Maximum gap near the Fermi level, distance to the site's neighbours and change in volume per atom: results for lead-doped crystals

This table covers 19 lead-doped crystals. Listed are maximum gap near the Fermi level, distance to the site's neighbours and change in volume per atom, calculated at the PBE level with VASP.

```json
[
  {"crystal": "GaN", "crystal structure": "zinc blende", "defect": "Pb-doped, cell of 54 atoms", "max. gap near the Fermi level (eV)": 1.13, "mean distance to neighbours (Å)": 2.2124, "change in volume (%)": 2.34},
  {"crystal": "Al2PN", "crystal structure": "P3m1", "defect": "Pb-doped, cell of 36 atoms", "max. gap near the Fermi level (eV)": 0.59, "mean distance to neighbours (Å)": 2.5866, "change in volume (%)": 3.36},
  {"crystal": "AlInP2", "crystal structure": "P3m1", "defect": "Pb-doped, cell of 36 atoms", "max. gap near the Fermi level (eV)": 0.35, "mean distance to neighbours (Å)": 2.7357, "change in volume (%)": 2.44},
  {"crystal": "Al2Ga2GeO8", "crystal structure": "C2/m", "defect": "Pb-doped, cell of 26 atoms", "max. gap near the Fermi level (eV)": 1.32, "mean distance to neighbours (Å)": 2.2912, "change in volume (%)": 6.84},
  {"crystal": "AlAgO2", "crystal structure": "R-3m", "defect": "Pb-doped, cell of 28 atoms", "max. gap near the Fermi level (eV)": 1.48, "mean distance to neighbours (Å)": 2.3369, "change in volume (%)": 2.51},
  {"crystal": "NaLuO2", "crystal structure": "I4_1/amd", "defect": "Pb-doped, cell of 32 atoms", "max. gap near the Fermi level (eV)": 2.18, "mean distance to neighbours (Å)": 2.4359, "change in volume (%)": 4.52},
  {"crystal": "AlGaIn2N4", "crystal structure": "Pm", "defect": "Pb-doped, cell of 32 atoms", "max. gap near the Fermi level (eV)": 0.62, "mean distance to neighbours (Å)": 2.2560, "change in volume (%)": 3.49},
  {"crystal": "Li3PSe4", "crystal structure": "I-42m", "defect": "Pb-doped, cell of 32 atoms", "max. gap near the Fermi level (eV)": 0.83, "mean distance to neighbours (Å)": 2.9301, "change in volume (%)": 5.16},
  {"crystal": "Li2ZrO3", "crystal structure": "C2/c", "defect": "Pb-doped, cell of 36 atoms", "max. gap near the Fermi level (eV)": 2.78, "mean distance to neighbours (Å)": 2.5708, "change in volume (%)": 8.87},
  {"crystal": "KSrVO4", "crystal structure": "Pnma", "defect": "Pb-doped, cell of 28 atoms", "max. gap near the Fermi level (eV)": 3.60, "mean distance to neighbours (Å)": 2.6647, "change in volume (%)": 0.69},
  {"crystal": "AlN", "crystal structure": "rock salt", "defect": "Pb-doped, cell of 54 atoms", "max. gap near the Fermi level (eV)": 2.09, "mean distance to neighbours (Å)": 2.2475, "change in volume (%)": 4.04},
  {"crystal": "YAl4GaN6", "crystal structure": "Cm", "defect": "Pb-doped, cell of 24 atoms", "max. gap near the Fermi level (eV)": 1.14, "mean distance to neighbours (Å)": 2.3194, "change in volume (%)": 5.32},
  {"crystal": "ZnAl2O4", "crystal structure": "spinel", "defect": "Pb-doped, cell of 28 atoms", "max. gap near the Fermi level (eV)": 1.51, "mean distance to neighbours (Å)": 2.2728, "change in volume (%)": 6.65},
  {"crystal": "LiAgF2", "crystal structure": "P3m1", "defect": "Pb-doped, cell of 36 atoms", "max. gap near the Fermi level (eV)": 1.64, "mean distance to neighbours (Å)": 2.3893, "change in volume (%)": 3.93},
  {"crystal": "CuSbS2", "crystal structure": "Pnma", "defect": "Pb-doped, cell of 32 atoms", "max. gap near the Fermi level (eV)": 0.67, "mean distance to neighbours (Å)": 2.7821, "change in volume (%)": 1.34},
  {"crystal": "YAl2N3", "crystal structure": "P-3m1", "defect": "Pb-doped, cell of 24 atoms", "max. gap near the Fermi level (eV)": 0.70, "mean distance to neighbours (Å)": 2.2817, "change in volume (%)": 5.14},
  {"crystal": "AlInCu2O4", "crystal structure": "C2/m", "defect": "Pb-doped, cell of 32 atoms", "max. gap near the Fermi level (eV)": 1.15, "mean distance to neighbours (Å)": 2.4421, "change in volume (%)": 6.56},
  {"crystal": "GaP", "crystal structure": "wurtzite", "defect": "Pb-doped, cell of 36 atoms", "max. gap near the Fermi level (eV)": 0.48, "mean distance to neighbours (Å)": 2.6685, "change in volume (%)": 2.55},
  {"crystal": "BaCaTi2O6", "crystal structure": "Pmm2", "defect": "Pb-doped, cell of 40 atoms", "max. gap near the Fermi level (eV)": 2.06, "mean distance to neighbours (Å)": 2.5038, "change in volume (%)": 1.22}
]
```

Pb-doped KSrVO4 has the largest maximum gap near the Fermi level, 3.60 eV, and Pb-doped AlInP2 the smallest, 0.35 eV. Knowing distance to the site's neighbours gives no clear indication of maximum gap near the Fermi level for these crystals. A similar distance to the site's neighbours does not mean a similar maximum gap near the Fermi level: Pb-doped AlGaIn2N4 and Pb-doped AlN have 2.2560 Å and 2.2475 Å, but 0.62 eV and 2.09 eV.